## Ionisation energy and band gap for films that contain sodium

We calculated the ionisation energy and band gap of 16 films that contain sodium. The method was r2SCAN, and the program was VASP. The results are in the table. The geometries came from an earlier relaxation with PBEsol.

| crystal | crystal structure | film | ionisation energy (eV) | band gap (eV) |
|---|---|---|---|---|
| K2Na3Cl5(001) | – | 14 Å, K at the surface | 5.84 | 5.476 |
| NaBr(110) | rock salt | 12.5 Å | 6.26 | 4.480 |
| KNaI2(11-20) | R-3m | 7.1 Å | 5.51 | 3.947 |
| NaLiAl2O4(010) | C2/m | 7.1 Å | 5.52 | 3.795 |
| NaC(110) | I4_1/acd | 11.8 Å | 5.15 | 3.498 |
| NaTaO3(001) | Pnma | 10.9 Å | 6.63 | 3.423 |
| Na4SnS4(001) | P-42_1c | 6.9 Å | 6.20 | 2.626 |
| NaAgCl2(110) | P4/mmm | 11.0 Å | 5.24 | 2.045 |
| NaLi9O5(311) | – | 14 Å, Na at the surface | 2.88 | 1.786 |
| Na2Mg2SbAs(110) | Pmma | 9.0 Å | 4.20 | 1.353 |
| NaBiTe2(11-20) | R3m | 7.9 Å | 5.14 | 1.231 |
| NaGaTe2(101) | I4/mcm | 15.5 Å | 5.12 | 0.925 |
| NaSnN(11-20) | P6_3mc | 8.3 Å | 3.55 | 0.742 |
| NaBiS2(11-20) | R-3m | 6.0 Å | 4.58 | 0.660 |
| NaCuSe(100) | P4/nmm | 10.1 Å | 3.54 | 0.498 |
| NaCo2AgO4(010) | C2/m | 7.2 Å | 3.88 | 0.267 |

Band gap and ionisation energy tended to rise together. A larger band gap usually came with a higher ionisation energy. An exception appeared with NaLi9O5(311). Its band gap of 1.786 eV exceeded the 0.660 eV of NaBiS2(11-20). Its ionisation energy of 2.88 eV was nonetheless lower than that of NaBiS2(11-20), which was 4.58 eV. The band gap ranged from 0.267 eV for NaCo2AgO4(010) to 5.476 eV for K2Na3Cl5(001).